Below are the surface energy and mean nearest-neighbour distance of 17 films with (10-11) faces. Each value comes from a PET-OMat-S calculation carried out in UPET.

```
crystal          crystal structure    film  surface energy (J/m²)  mean nearest-neighbour distance (Å)
CrB2(10-11)                 P6/mmm   3.9 Å                    1.9                                1.825
Ta2NbC3(10-11)               P-62m  10.0 Å                    2.2                                2.099
Mn4Cu(10-11)                  R-3m   4.2 Å                    2.5                                2.306
TiCo6Ge6(10-11)             P6/mmm  11.4 Å                    1.5                                2.411
Co6Ir(10-11)                   R-3   8.3 Å                    2.5                                2.413
Cr7W6(10-11)                  R-3m   4.1 Å                    3.3                                2.434
Ni2Cu3(10-11)                 R-3m   6.4 Å                    2.0                                2.440
Hf2P2S(10-11)                P-3m1  12.4 Å                   -0.4                                2.474
Ru(10-11)                      hcp   6.1 Å                    2.9                                2.575
CaSi2(10-11)                  R-3m  12.9 Å                    0.9                                2.612
Pt3Te4(10-11)                 R-3m   6.9 Å                    0.5                                2.623
Ag6Au7(10-11)                 R-3m   4.6 Å                    0.7                                2.792
GeSb2Te4(10-11)               R-3m  11.2 Å                    0.2                                2.892
Ag2Au(10-11)             CdI2 type   9.6 Å                    0.7                                2.899
Bi(10-11)                     R-3m  18.9 Å                    0.3                                3.114
NaIn2(10-11)                P6/mmm   5.5 Å                    0.3                                3.134
K3P(10-11)                P6_3/mmc   8.9 Å                    0.2                                3.325
```

On the whole, the surface energy is lower where the mean nearest-neighbour distance is larger, although the rule is not strict. Not every pair fits, however. Compared with Hf2P2S(10-11), Ag2Au(10-11) has the larger mean nearest-neighbour distance, 2.899 Å against 2.474 Å, and still its surface energy of 0.7 J/m² is higher than the -0.4 J/m² of Hf2P2S(10-11). The largest mean nearest-neighbour distance belongs to K3P(10-11) (3.325 Å) and the smallest to CrB2(10-11) (1.825 Å).